Listed below are 10 crystals of three elements. For each, the maximum zone-centre phonon frequency without LO shift, minimum direct gap and minimum optical phonon frequency were calculated with rev-vdW-DF2, using VASP.

```
crystal           max. phonon at Γ, no LO shift (cm⁻¹)  minimum direct gap (eV)  min. optical phonon at Γ (cm⁻¹)
CdZnS2 (P-3m1)                                  307.22                     1.32                           -54.13
B2CS (P3m1)                                     972.66                     3.80                           212.59
WTeS (R3m)                                      384.58                     1.47                           150.64
MgSn3O4 (P4mm)                                  624.89                     1.82                            34.55
CsLiSe (P4/nmm)                                 345.05                     2.34                            57.26
GeSnC2 (P-6m2)                                  839.95                     1.31                          -192.98
PtGeO2 (P4mm)                                   598.63                     0.94                           -67.80
SeSI4 (Cmmm)                                    262.81                     0.74                          -150.60
BPS4 (I222)                                     713.30                     1.95                            86.27
In2Ge2O5 (P-3m1)                                478.29                     0.43                          -186.46
```

The minimum direct gap ranges from 0.43 eV for In2Ge2O5 to 3.80 eV for B2CS. The minimum optical phonon frequency mostly rises with the minimum direct gap. Crystals with a larger minimum direct gap usually show a higher minimum optical phonon frequency. CsLiSe and WTeS form an exception. The minimum direct gap of CsLiSe is 2.34 eV, against 1.47 eV for WTeS. The minimum optical phonon frequency of CsLiSe is 57.26 cm⁻¹, which is lower than the 150.64 cm⁻¹ of WTeS. Among the crystals, 3 contain germanium. Their mean minimum direct gap is 0.89 eV, against 1.92 eV for the rest.

Imaginary phonon frequencies are listed here as negative values. Where one occurs, the structure is not stable in this form.